None of the numbers in this table were measured. They are the median optical transition energy and refractive index at 589 nm of 10 crystals of three elements, computed with G0W0+BSE in VASP 6.6.1. The atomic positions and cell shapes come from an earlier relaxation with HSE06, a different method from the one used for the values themselves. Unlike the other columns, the mean atomic mass requires no calculation of the crystal. The formula alone fixes it.

```
crystal                    median optical transition energy (eV)  mean atomic mass (u)  refractive index at 589 nm
GeCO4 (I-4)                                                12.55                 24.77                         1.7
Si5SnN8 (Pm)                                                9.37                 26.51                         2.2
SiGeO4 (I-4)                                               12.22                 27.45                         1.5
TiGeO4 (I-4)                                                8.31                 30.75                         1.6
YAlO3 (cubic perovskite)                                    8.81                 32.78                         2.1
Mg3ZnS4 (P-43m)                                             6.64                 33.32                         2.2
NaCdF3 (cubic perovskite)                                  11.28                 38.48                         1.5
KCdF3 (cubic perovskite)                                   13.28                 41.70                         1.5
GeSnO4 (I-4)                                                9.77                 42.56                         1.7
Mg3ZnSe4 (P-43m)                                            5.74                 56.77                         2.4
```

Of the crystals in the table, 4 contain germanium. Their mean refractive index at 589 nm is 1.6, against 2.0 for the others. There is a general tendency in the table for a higher refractive index at 589 nm to go along with a lower median optical transition energy. The tendency does not hold everywhere. Compared with NaCdF3, GeCO4 has a higher refractive index at 589 nm (1.7 against 1.5) but a higher median optical transition energy (12.55 eV against 11.28 eV).